**Calculated minimum direct gap, effective hole mass and effective electron mass for crystals with the zinc-blende structure**

The table below lists minimum direct gap, effective hole mass and effective electron mass for 7 crystals with the zinc-blende structure, all calculated with PBEsol+D3(BJ) in PySCF. Structural relaxation was done separately and earlier, with PBEsol.

```
crystal,minimum direct gap (eV),hole mass (mₑ),electron mass (mₑ)
GaP,1.75,0.20,0.29
SiC,4.47,0.50,0.27
ZnS,1.99,0.34,0.16
GaN,1.64,0.34,0.15
ZnO,0.48,0.29,0.10
ZnSe,1.13,0.20,0.08
GaAs,0.34,0.05,0.02
```

In most cases a larger effective electron mass goes along with a larger minimum direct gap. GaP and SiC are a case where it does not hold. GaP has 0.29 mₑ for effective electron mass and SiC has 0.27 mₑ, yet the minimum direct gap of GaP is smaller, at 1.75 eV against 4.47 eV. Going down the group in the series GaN 1.64 eV, GaP 1.75 eV, GaAs 0.34 eV, the minimum direct gap does not move in one direction all the way.